**Survey of crystals of space group R3m with respect to shear modulus and elastic constant C33**

For 11 crystals of space group R3m, the shear modulus and elastic constant C33 were calculated with PET-MAD-S 1.6 using UPET. The results are collected in the following table. Mean atomic masses are included for reference. They follow from the formula and are not outputs of the calculations.

```
crystal       mean atomic mass (u)  shear modulus (GPa)  C33 (GPa)
Hg5Se4S                        135                12.52         74
GeBi2Te2Se2                    129                11.77         42
Pt4Te3SeS4                     114                20.66         77
AlIn3Sb2As2                     96                24.59        101
ZnHgSeS                         94                20.27        104
HfTa2MoC4                       86               148.55        394
Al3Ga4Sb3As4                    73                34.25        122
Al2GaIn2As5                     73                32.85        124
Hf2Ti2C3N                       63               176.90        435
Ga4InAsP4                       59                42.53        151
Al7InP8                         34                44.31        158
```

No crystal in the table exceeds the elastic constant C33 of Hf2Ti2C3N, which is 435 GPa, and none falls below that of GeBi2Te2Se2, which is 42 GPa. In general, the shear modulus is higher where the elastic constant C33 is higher, with some exceptions. Not every pair follows the trend, however. ZnHgSeS has a higher elastic constant C33 than Pt4Te3SeS4, with 104 GPa compared with 77 GPa, but its shear modulus of 20.27 GPa is lower than the 20.66 GPa of Pt4Te3SeS4. Averaged over the 4 crystals that contain selenium, the elastic constant C33 is 74 GPa. For the others, the average is 212 GPa.

Whether all of these crystals can actually be prepared is not determined by the calculations, and several of them exist only on paper.